Results for crystals of the CsCl type: lattice parameter a and Fermi velocity

This table holds calculated lattice parameter a and Fermi velocity for 6 crystals of the CsCl type. The calculations used HISS and were run in the unnamed code.

| crystal | a (Å) | mean Fermi velocity (×10⁵ m/s) |
|---|---|---|
| GaCo | 2.818 | 3.768 |
| AlNi | 2.855 | 10.508 |
| AlRu | 2.963 | 7.211 |
| CuPd | 3.001 | 11.110 |
| NiSn | 3.138 | 8.131 |
| TaPd | 3.206 | 4.204 |

The Fermi velocity does not follow the lattice parameter a in any clear way in these data.